Below are 8 point defects in crystals that contain bromine. For each, gap between filled and empty levels, defect formation energy and maximum atomic spin moment were computed with PBE+D3(BJ) in the unnamed plane-wave code.

```
crystal    crystal structure                                      defect  gap between filled and empty levels (eV)  defect formation energy (eV)  max. spin moment of an atom (μB)
VBrCl                     Cm                Br vacancy, cell of 35 atoms                                     0.353                          3.73                             2.416
Te6Br2O11               Cmcm            O interstitial, cell of 39 atoms                                     0.960                          2.11                             1.259
Nb2Br5Cl3                 Cm                Nb vacancy, cell of 29 atoms                                     0.519                          3.81                             0.446
CdBr2                   R-3m           Br interstitial, cell of 37 atoms                                     0.488                          1.50                             0.357
ZrHfBr8                   P2  Br vacancy (site 2 of 4), cell of 29 atoms                                     0.593                          2.93                             0.328
BeBr2                   Ibam                Br vacancy, cell of 29 atoms                                     1.559                          2.17                             0.144
Ta2Br5Cl3                 Cm           Li interstitial, cell of 31 atoms                                     0.000                         −1.86                             0.122
HfBrN                   Pmmn                Br vacancy, cell of 23 atoms                                     0.095                          4.15                             0.057
```

Here the gap between filled and empty levels of a crystal does not help to predict its defect formation energy. The Br vacancy in HfBrN has the highest defect formation energy in the table, 4.15 eV. The Li interstitial in Ta2Br5Cl3 has the lowest defect formation energy, −1.86 eV.

Defects are treated as neutral. Atoms are exchanged with the pure elements, and the energies refer to that.